**Crystals that contain silicon and their volume per atom, band gap, estimated Vickers hardness and longitudinal speed of sound**

We consider 6 crystals that contain silicon. Their volume per atom, band gap, estimated Vickers hardness and longitudinal speed of sound were calculated with VASP at the LDA level and are listed below.

```
crystal          volume per atom (Å³)  band gap (eV)  estimated Vickers hardness (GPa)  longitudinal speed of sound (km/s)
SiSn (Pmma)                    26.148            0.0                                 5                               4.835
Si5GeSn2 (Pm)                  23.202            0.0                                 6                               5.618
SiGe (P-6m2)                   21.078            0.2                                 9                               6.361
Si4GeSn5 (Imm2)                26.541            0.3                                 6                               4.858
SiGe2 (Pmn2_1)                 21.286            0.4                                 9                               5.899
SiC (wurtzite)                 10.221            2.1                                29                              12.157
```

On the whole, the crystals with the higher estimated Vickers hardness are also those with the higher longitudinal speed of sound. The highest estimated Vickers hardness is found for SiC and the lowest for SiSn. A mean estimated Vickers hardness of 6 GPa is found for the 3 crystals that contain tin, compared with 16 GPa for the rest.